The table below lists the Debye temperature and shear modulus of 6 crystals that contain tantalum, calculated with PET-OMAD-S+D3(BJ) in UPET 0.3.1.

<table>
<tr><th>crystal</th><th>structure</th><th>elastic Debye temperature (K)</th><th>shear modulus (GPa)</th></tr>
<tr><td>KTaO3</td><td>cubic perovskite</td><td>594.80</td><td>124.56</td></tr>
<tr><td>NaTaO3</td><td>P4/mbm</td><td>573.94</td><td>112.55</td></tr>
<tr><td>LiTaO3</td><td>P4/mbm</td><td>564.57</td><td>102.75</td></tr>
<tr><td>TaNb3P4</td><td>Cc</td><td>484.55</td><td>104.87</td></tr>
<tr><td>Ta3SbO10</td><td>Pm</td><td>420.60</td><td>64.47</td></tr>
<tr><td>NaTaSeS</td><td>P-6m2</td><td>338.50</td><td>52.73</td></tr>
</table>

As a rule, the Debye temperature tends to be higher where the shear modulus is higher. Against the tendency, the Debye temperature of TaNb3P4 is lower than that of LiTaO3 (484.55 K against 564.57 K), even though TaNb3P4 has the higher shear modulus (104.87 GPa against 102.75 GPa). The shear modulus ranges from 52.73 GPa for NaTaSeS to 124.56 GPa for KTaO3.